# Calculated values: mean nearest-neighbour distance and density of crystals that contain titanium

Listed here are the mean nearest-neighbour distance and density of 12 crystals that contain titanium. Each value was computed with r2SCAN in VASP.

| crystal | mean nearest-neighbour distance (Å) | density (g/cm³) |
|---|---|---|
| LuScTi2O7 (C2/m) | 1.89 | 4.7 |
| Ti2SiSnO8 (Pmmm) | 1.90 | 5.0 |
| Mg3Ti2O7 (Cmc2_1) | 1.94 | 3.9 |
| Zr2HfTiO8 (I-42m) | 1.98 | 6.8 |
| ZrTiNb2B8 (Cmmm) | 1.99 | 6.1 |
| Ti4CN3 (Cmmm) | 2.12 | 5.3 |
| ZrTiSn2O6 (P4/mmm) | 2.15 | 6.0 |
| Hf2TiNbN4 (Imma) | 2.20 | 10.6 |
| HfTi2VSi4Ge4 (C222) | 2.56 | 6.7 |
| Ti2SiGe3 (C222) | 2.58 | 6.2 |
| ZrTi2WSi4 (Pmmm) | 2.59 | 6.6 |
| TiTaCuRu (F-43m) | 2.69 | 10.9 |

Where the mean nearest-neighbour distance is larger, the density is mostly higher as well. ZrTiSn2O6 and Zr2HfTiO8 go against this. The mean nearest-neighbour distance of ZrTiSn2O6 is larger, 2.15 Å against 1.98 Å. Yet its density is lower, 6.0 g/cm³ against 6.8 g/cm³. The density ranges from 3.9 g/cm³ for Mg3Ti2O7 to 10.9 g/cm³ for TiTaCuRu.